The following table gives change in volume per atom, maximum gap near the Fermi level, distance to the site's neighbours and substitution energy for 9 strontium-doped crystals. The values were obtained with PBEsol, as implemented in Quantum ESPRESSO.

```
crystal,crystal structure,defect,change in volume (%),max. gap near the Fermi level (eV),mean distance to neighbours (Å),substitution energy (eV)
Ba4Ta2O9,P6_3/m,"Sr-doped, cell of 30 atoms",-3.51,4.19,2.4186,-0.68
BaH2,Pnma,"Sr-doped, cell of 24 atoms",-2.48,2.48,2.6471,-0.05
Na3Sb,P6_3/mmc,"Sr-doped, cell of 24 atoms",3.47,0.35,3.5031,-0.04
BaO2,I4/mmm,"Sr-doped, cell of 24 atoms",-1.86,2.14,2.6725,0.13
Ba2SiTe4,P2_1/m,"Sr-doped, cell of 28 atoms",-0.87,0.85,3.4303,0.45
Na3CaYSe4,P-43m,"Sr-doped, cell of 36 atoms",3.04,2.42,3.0963,1.11
LaCrO3,R-3c,"Sr-doped, cell of 40 atoms",-0.69,1.25,2.6750,1.51
LaYAl2O6,Imm2,"Sr-doped, cell of 40 atoms",-0.08,4.28,2.6927,3.67
YNbO4,P2_1,"Sr-doped, cell of 24 atoms",2.12,2.47,2.4595,4.39
```

In this set, Sr-doped Ba4Ta2O9 has the smallest distance to the site's neighbours, 2.4186 Å, and Sr-doped Na3Sb the largest, 3.5031 Å. In general, the distance to the site's neighbours is smaller where the maximum gap near the Fermi level is larger. Sr-doped LaYAl2O6 does not follow this tendency: its maximum gap near the Fermi level is larger than that of Sr-doped YNbO4 (4.28 eV compared with 2.47 eV), yet its distance to the site's neighbours is larger (2.6927 Å compared with 2.4595 Å). All defects are treated as neutral. Their energies are given for atoms exchanged with the pure elements.